Computed lattice parameter a, maximum zone-centre phonon frequency without LO shift and formation energy of crystals of space group P-6m2 that contain nitrogen

For 9 crystals of space group P-6m2 that contain nitrogen, the table gives the lattice parameter a, maximum zone-centre phonon frequency without LO shift and formation energy. These values come from calculations with LDA, carried out in Quantum ESPRESSO.

```
crystal  a (Å)  max. phonon at Γ, no LO shift (cm⁻¹)  formation energy (eV/atom)
ZrMoN2   2.961                                 566.1                       -1.29
YAlN2    3.698                                 670.2                       -1.39
ZrHfN2   3.122                                 673.2                       -2.15
ScAlN2   3.485                                 686.6                       -1.79
InAlN2   3.522                                 687.0                       -0.62
GaAlN2   3.277                                 689.0                       -1.10
HfTiN2   3.007                                 708.1                       -2.08
B2PN     2.895                                1365.8                        0.06
BN       2.491                                1390.7                       -1.55
```

The formation energy spans from -2.15 eV/atom for ZrHfN2 up to 0.06 eV/atom for B2PN. We see no systematic link between the maximum zone-centre phonon frequency without LO shift and the formation energy among these crystals.